## Maximum atomic spin moment and maximum gap near the Fermi level for a set of point defects in crystals that contain nitrogen

Here we collect calculated maximum atomic spin moment and maximum gap near the Fermi level for 12 point defects in crystals that contain nitrogen. The calculations used LDA and were run in CP2K. The crystal structures had been relaxed with PBEsol before these calculations.

| crystal | crystal structure | defect | max. spin moment of an atom (μB) | max. gap near the Fermi level (eV) |
|---|---|---|---|---|
| Zr3Si3N8 | R3 | N vacancy (next to 3 Si), cell of 27 atoms | 0.184 | 1.1 |
| ScInN2 | P3m1 | Cd-doped, −1% biaxial strain in the (0001) plane, cell of 36 atoms | 0.338 | 1.3 |
| Si3Ge3N8 | P-6 | C-doped, cell of 28 atoms | 0.730 | 1.9 |
| YScGa4N6 | Cm | 12.5% Zn | 0.260 | 2.4 |
| Si3N4 | I-43d | 8.33% Al | 0.098 | 3.8 |
| GaAlN2 | P3m1 | Ga vacancy, cell of 35 atoms | 0.661 | 2.2 |
| ScAl2InN4 | I-4 | 25% Cd, −1% biaxial strain in the (001) plane | 0.229 | 1.7 |
| Ge3N4 | I-43d | Ga-doped, cell of 28 atoms | 0.103 | 1.8 |
| SiGeN2O | P2_1 | Ga-doped, cell of 30 atoms | 0.217 | 3.6 |
| ScAlGa2N4 | P-42m | 12.5% C | 0.650 | 1.6 |
| Mg3Al2N4 | C2/c | Al vacancy, cell of 35 atoms | 0.454 | 2.6 |
| GaAl3N4 | Pm | N interstitial, cell of 33 atoms | 0.624 | 1.9 |

The maximum atomic spin moment ranges from 0.098 μB for Si3N4 with 8.33% Al to 0.730 μB for C-doped Si3Ge3N8. We see no clear trend connecting the maximum gap near the Fermi level to the maximum atomic spin moment here. Averaged over the 4 crystals that contain gallium, the maximum atomic spin moment is 0.549 μB. For the remaining crystals the mean is 0.294 μB.